For 9 crystals with the zinc-blende structure, the Poisson's ratio and lattice parameter a listed here come from calculations with SevenNet-0, carried out in SevenNet.

```
crystal	Poisson's ratio	a (Å)
HfN	0.4161	4.9089
CdO	0.4041	5.1479
HfC	0.4031	5.0434
HgSe	0.3986	6.2735
BeTe	0.3696	5.6673
CdSe	0.3692	6.2119
MgSe	0.3173	5.9984
RbF	0.3058	6.2960
InP	0.2742	5.9572
```

In most cases, the crystals with the larger lattice parameter a turn out to be the ones with the lower Poisson's ratio. The trend does not always hold. HgSe has a larger lattice parameter a than InP (6.2735 Å against 5.9572 Å), yet its Poisson's ratio is higher: 0.3986 compared with 0.2742. At one end of the range stands HfN, whose Poisson's ratio of 0.4161 is the highest here. At the other end is InP, with 0.2742.